Calculations with optB88-vdW in CP2K 2026.2 provided the effective hole mass, band gap and effective electron mass of the 7 crystals of space group Cm in the table. Structural relaxation was carried out beforehand with PBE+D3(BJ). Values of the mean atomic mass were obtained from the formula, not from the calculations.

| crystal | mean atomic mass (u) | hole mass (mₑ) | band gap (eV) | electron mass (mₑ) |
|---|---|---|---|---|
| Al2BAsN4 | 24 | 1.056 | 0.82 | 1.1 |
| GaAsP2 | 52 | 0.286 | 0.37 | 0.2 |
| ZrHf3N4Cl4 | 69 | 0.982 | 2.07 | 0.9 |
| In3Se2S | 89 | 0.124 | 0.36 | 0.1 |
| In6TeSe4S | 97 | 0.259 | 0.60 | 0.2 |
| W4Te3S5 | 107 | 0.862 | 0.68 | 0.5 |
| Bi2Sb2Te4SeS | 128 | 0.094 | 0.34 | 0.2 |

For most pairs of crystals in the table, the one with the larger effective hole mass also has the larger band gap. Although the effective hole mass of Al2BAsN4 (1.056 mₑ) is larger than that of ZrHf3N4Cl4 (0.982 mₑ), the band gap of Al2BAsN4 (0.82 eV) is smaller than that of ZrHf3N4Cl4 (2.07 eV). The band gap ranges from 0.34 eV for Bi2Sb2Te4SeS to 2.07 eV for ZrHf3N4Cl4. A mean band gap of 0.49 eV is found for the 4 crystals that contain sulfur, and one of 1.09 eV for the rest.